## Maximum shift of a host atom and gap between filled and empty levels across point defects in crystals that contain oxygen

Calculated maximum shift of a host atom and gap between filled and empty levels for 11 point defects in crystals that contain oxygen follow. Method: PBE, program: Quantum ESPRESSO.

| crystal | crystal structure | defect | max. shift of a host atom (Å) | gap between filled and empty levels (eV) |
|---|---|---|---|---|
| Li2TaNbO6 | R3 | Ta-on-Nb antisite, cell of 40 atoms | 0.041 | 3.583 |
| K3NaCr2O8 | P-3m1 | Cr vacancy, cell of 27 atoms | 0.567 | 1.836 |
| MgCdO2 | P3m1 | Mg-on-Cd antisite, cell of 36 atoms | 0.231 | 0.981 |
| ZrTi2Pb3O9 | Pmm2 | O vacancy (site 4 of 6), cell of 29 atoms | 0.229 | 0.638 |
| MgZnCdO3 | P-3m1 | Cd-on-Mg antisite, cell of 48 atoms | 0.120 | 0.459 |
| LiPbIO | C2/m | I interstitial, cell of 25 atoms | 1.422 | 0.276 |
| LaNbSi2O8 | I-4m2 | Nb-on-Si antisite (site 1 of 2), cell of 36 atoms | 0.170 | 0.035 |
| SrO | rock salt | H interstitial, cell of 33 atoms | 0.246 | 0.016 |
| NaLiNb2O6 | R3 | Li vacancy, cell of 39 atoms | 0.159 | 0.000 |
| LiTaO3 | R3c | Li vacancy, cell of 39 atoms | 0.147 | 0.000 |
| Bi2SeO2 | I4/mmm | Bi-on-Se antisite, cell of 25 atoms | 0.031 | 0.000 |

The table gives no clear connection between maximum shift of a host atom and gap between filled and empty levels. Maximum shift of a host atom is largest for the I interstitial in LiPbIO, at 1.422 Å, and smallest for the Bi-on-Se antisite in Bi2SeO2, at 0.031 Å.